**Table of volume per atom and density, crystals of two elements**

This table holds volume per atom and density for 16 crystals of two elements, all calculated in the unnamed plane-wave code at the r2SCAN+SOC level.

```
crystal  structure  volume per atom (Å³)  density (g/cm³)
ThPb          R-3m                30.343            12.02
ThPb     CsCl type                30.193            12.08
SiTe2    CdI2 type                29.451             5.32
AsTe2    CdI2 type                28.113             6.50
ThCd2       P6/mmm                25.504             9.92
CoTe2    CdI2 type                23.261             7.48
AuSn     rock salt                22.843            11.47
InAu        P4/nmm                21.515            12.03
Hf2Mo       I4/mmm                19.764            12.68
Nb8Sn       I4/mmm                18.464             8.61
AlAu        P4/nmm                16.622            11.19
La2O3        P-3m1                16.431             6.59
CdO       wurtzite                16.241             6.56
RuMo         P-3m1                14.700            11.13
PdRu         P-3m1                14.212            12.12
IrRu         P-3m1                13.888            17.53
```

No clear link between density and volume per atom appears in these data. The relation used throughout: density = mean atomic mass / volume per atom, in u/Å³, converted to g/cm³ by a factor of 1.6605. InAu (12.03 g/cm³) and PdRu (12.12 g/cm³) are close in density, yet their volume per atom is 21.515 Å³ and 14.212 Å³.